Mean nearest-neighbour distance and density for a set of crystals that contain nitrogen

Here we look at 11 crystals that contain nitrogen. For each one, the mean nearest-neighbour distance and density were calculated with MACE-MPA-0, using MACE.

| crystal | structure | mean nearest-neighbour distance (Å) | density (g/cm³) |
|---|---|---|---|
| Ga2B3As2N3 | Cm | 1.74 | 5.36 |
| Hf3Si2GeN8 | Pm | 1.85 | 6.72 |
| ScAlGa2In2N6 | Cm | 1.99 | 5.46 |
| BaNbNO2 | P4mm | 2.15 | 6.16 |
| Th2MnN3 | Immm | 2.15 | 10.81 |
| ZrHfTi2N4 | P2/m | 2.16 | 8.03 |
| TiMo3C3N | P3m1 | 2.17 | 7.70 |
| ZrTiN2 | P2/m | 2.19 | 6.33 |
| NaLiNb2N4 | P2/m | 2.20 | 4.84 |
| Sc4AlInN6 | Cm | 2.20 | 5.00 |
| TaNbN2 | Imm2 | 2.22 | 11.48 |

In this table, the mean nearest-neighbour distance and the density show no clear relation to each other. The density ranges from 4.84 g/cm³ for NaLiNb2N4 up to 11.48 g/cm³ for TaNbN2. The mean nearest-neighbour distance of Th2MnN3 is 2.15 Å, very close to the 2.16 Å of ZrHfTi2N4. Their density, on the other hand, is quite different, at 10.81 g/cm³ and 8.03 g/cm³.